For 11 crystals of three elements, the minimum direct gap and effective electron mass given below were calculated with rev-vdW-DF2 using VASP. Before these calculations, the structures were relaxed with PBEsol. The mean atomic mass is not a calculated result but follows from the chemical formula.

| crystal | structure | minimum direct gap (eV) | mean atomic mass (u) | electron mass (mₑ) |
|---|---|---|---|---|
| Cs6I4O | R-3c | 1.98 | 120.10 | 0.3 |
| Ge5SnN8 | Pm | 1.50 | 42.42 | 0.2 |
| Ge2SnN4 | R3m | 1.00 | 45.71 | 0.1 |
| HfGe5N8 | Pm | 1.63 | 46.69 | 0.3 |
| Si3Ge3N8 | P-6 | 3.10 | 29.59 | 0.4 |
| BaCdF4 | R-3m | 4.30 | 54.29 | 0.5 |
| ScIn5N6 | Cm | 0.47 | 58.59 | 0.1 |
| AlInO3 | R3c | 2.51 | 37.96 | 0.3 |
| KLiTe | P4/nmm | 2.53 | 57.88 | 0.2 |
| ScInO3 | P6_3/mmc | 2.42 | 41.55 | 0.3 |
| BaHgF4 | R-3m | 2.42 | 68.99 | 0.6 |

The largest minimum direct gap, 4.30 eV, belongs to BaCdF4, the smallest, 0.47 eV, to ScIn5N6. In most cases the effective electron mass is larger where the minimum direct gap is larger. KLiTe departs from this: its minimum direct gap is larger than that of Cs6I4O (2.53 eV against 1.98 eV), yet its effective electron mass is smaller (0.2 mₑ against 0.3 mₑ). A second deviation occurs between Si3Ge3N8 and BaHgF4, where the larger minimum direct gap belongs to Si3Ge3N8 (3.10 eV against 2.42 eV) but the effective electron mass of Si3Ge3N8, 0.4 mₑ, is smaller than that of BaHgF4, 0.6 mₑ. Averaged over the 5 crystals that contain nitrogen, the minimum direct gap is 1.54 eV, compared with 2.69 eV for the rest.